### Data brief on crystals of three elements: elastic constant C44, volume per atom and formation energy

This brief covers 8 crystals of three elements. The elastic constant C44, volume per atom and formation energy in the table come from my r2SCAN calculations in VASP.

```json
[
  {"crystal": "TiMoN2", "structure": "P4/mmm", "C44 (GPa)": 103.53, "volume per atom (Å³)": 9.823, "formation energy (eV/atom)": -1.08},
  {"crystal": "MgTiN2", "structure": "I-42d", "C44 (GPa)": 95.01, "volume per atom (Å³)": 12.474, "formation energy (eV/atom)": -1.49},
  {"crystal": "Cu2PbS2", "structure": "I4/mmm", "C44 (GPa)": 11.28, "volume per atom (Å³)": 17.905, "formation energy (eV/atom)": -0.35},
  {"crystal": "AgGaS2", "structure": "P3m1", "C44 (GPa)": 14.61, "volume per atom (Å³)": 18.845, "formation energy (eV/atom)": -0.49},
  {"crystal": "Ga4SbAs3", "structure": "P-43m", "C44 (GPa)": 54.51, "volume per atom (Å³)": 24.223, "formation energy (eV/atom)": -0.37},
  {"crystal": "Cd2SeS", "structure": "I-42d", "C44 (GPa)": 24.13, "volume per atom (Å³)": 27.121, "formation energy (eV/atom)": -0.77},
  {"crystal": "KSnSb", "structure": "P6_3mc", "C44 (GPa)": 14.51, "volume per atom (Å³)": 36.859, "formation energy (eV/atom)": -0.43},
  {"crystal": "CsPbI3", "structure": "cubic perovskite", "C44 (GPa)": 4.20, "volume per atom (Å³)": 51.190, "formation energy (eV/atom)": -1.31}
]
```

I see a tendency for a larger volume per atom to go with a lower elastic constant C44. It is not without exceptions. I note an exception in Cd2SeS and Cu2PbS2. The volume per atom is 27.121 Å³ for Cd2SeS and 17.905 Å³ for Cu2PbS2, and the elastic constant C44 is 24.13 GPa and 11.28 GPa, so the elastic constant C44 of Cd2SeS is higher. The elastic constant C44 is highest for TiMoN2 and lowest for CsPbI3, at 103.53 GPa and 4.20 GPa respectively.